## Calculated bulk modulus and band gap for crystals of two elements

Here are bulk modulus and band gap for 10 crystals of two elements. All values come from revPBE calculations run in the unnamed code.

| crystal | structure | bulk modulus (GPa) | band gap (eV) |
|---|---|---|---|
| ZnTe | zinc blende | 39 | 1.1 |
| K2O | antifluorite | 23 | 1.7 |
| Li2Se | antifluorite | 31 | 3.1 |
| Ga2O3 | corundum | 188 | 2.3 |
| ZnF2 | rutile | 78 | 3.6 |
| Li2O | antifluorite | 73 | 5.0 |
| LiI | rock salt | 17 | 4.2 |
| MgB2 | AlB2 type | 138 | 0.0 |
| Rb2S | antifluorite | 13 | 2.1 |
| SiO2 | P4_12_12 | 18 | 5.6 |

The bulk modulus of Ga2O3 is highest in the table at 188 GPa, while that of Rb2S is lowest at 13 GPa. There is no obvious pattern linking bulk modulus to band gap among these crystals.